**Calculated density and volume per atom for a set of crystals of space group P-4m2**

The density and volume per atom of 9 crystals of space group P-4m2 were determined by PET-OMat-S calculations in UPET and are presented below.

```
crystal,density (g/cm³),volume per atom (Å³)
Si14GeC,2.607,19.0
GaAlP2,3.155,20.9
Ga3AsP2,4.392,21.8
TiGeO4,4.934,10.3
InCuSe2,5.506,25.4
InAuP2,6.678,23.2
ZrHfAlAsTe2,7.932,21.9
HfSnC2,8.112,16.4
HfNbO4,8.345,11.1
```

- Among the crystals considered, InCuSe2 has the largest volume per atom (25.4 Å³), while TiGeO4 has the smallest (10.3 Å³).
- The present results reveal no clear association between volume per atom and density.
- For a crystal, the density follows from dividing the mean atomic mass by the volume per atom. A factor of 1.6605 converts the result from u per Å³ to g/cm³.
- Although Ga3AsP2 and ZrHfAlAsTe2 have nearly the same volume per atom (21.8 Å³ and 21.9 Å³), their density differs clearly, at 4.392 g/cm³ and 7.932 g/cm³.
- For the 3 entries that contain phosphorus, the mean volume per atom amounts to 22.0 Å³, as against 17.3 Å³ for the rest.